**Calculated minimum direct gap and formation energy of crystals of space group Pnma**

The following table gives calculated values for the minimum direct gap and formation energy of 14 crystals of space group Pnma. The calculations were carried out in VASP 6.6.1 with PBE. The mean atomic mass is included for comparison. It is fixed by the formula and is not a computed result.

```
crystal	minimum direct gap (eV)	mean atomic mass (u)	formation energy (eV/atom)
YScO3	4.464	36.4	-3.56
MgAl2O4	4.699	20.3	-2.85
Ba2WO5	2.826	67.3	-2.68
PbF2	4.585	81.7	-2.37
BaCO3	4.314	39.5	-2.25
AlGaO3	2.451	28.9	-2.24
TaAsO5	3.073	48.0	-2.04
Ba2ZnS3	2.023	72.7	-1.66
KNaTe	1.950	63.2	-1.01
ZnTeO4	1.080	42.8	-0.98
SrCaGe	0.468	66.8	-0.61
BiSeI	1.608	138.3	-0.48
PbAs2S4	0.941	69.3	-0.23
SiGe	0.261	50.4	0.03
```

There is a general tendency for the formation energy to be lower where the minimum direct gap is larger. The tendency does not hold for every pair. Compare BaCO3 and Ba2WO5: BaCO3 has the larger minimum direct gap (4.314 eV against 2.826 eV), while its formation energy is higher (-2.25 eV/atom against -2.68 eV/atom). The formation energy ranges from -3.56 eV/atom for YScO3 to 0.03 eV/atom for SiGe. If we separate the 7 crystals that contain oxygen from the rest, we find an average formation energy of -2.37 eV/atom for this group and -0.90 eV/atom for the remaining crystals.